**Computed electronic permittivity, density, volume per atom and band gap for crystals that contain oxygen**

Listed below are 7 crystals that contain oxygen together with their electronic permittivity, density, volume per atom and band gap. These quantities were computed at the PBEsol level, and VASP was used for all calculations.

| crystal | electronic relative permittivity | density (g/cm³) | volume per atom (Å³) | band gap (eV) |
|---|---|---|---|---|
| Mg4SiSnO8 (P3m1) | 3.242 | 3.912 | 11.3 | 2.928 |
| HfTiSn2O8 (C2/m) | 5.128 | 6.945 | 11.8 | 1.987 |
| YScNb2O8 (P2) | 5.326 | 5.352 | 11.6 | 3.358 |
| SiPb6O8 (F-43m) | 5.306 | 7.861 | 19.7 | 2.105 |
| NaLiO (P4/nmm) | 2.990 | 2.524 | 10.1 | 3.356 |
| Ti3SiO8 (P-4m2) | 2.929 | 1.857 | 22.3 | 3.387 |
| HfTiO4 (P2/c) | 5.257 | 6.398 | 12.6 | 2.850 |

The smallest band gap is obtained for HfTiSn2O8, with 1.987 eV, and the largest for Ti3SiO8, with 3.387 eV. A larger band gap is generally accompanied by a lower density, although the trend is not strict. A deviation is observed for YScNb2O8 compared with Mg4SiSnO8. Its band gap is larger (3.358 eV against 2.928 eV), but its density (5.352 g/cm³) is higher than that of Mg4SiSnO8 (3.912 g/cm³). For YScNb2O8 and NaLiO, the band gap is practically identical, at 3.358 eV and 3.356 eV, whereas the density differs markedly, at 5.352 g/cm³ and 2.524 g/cm³.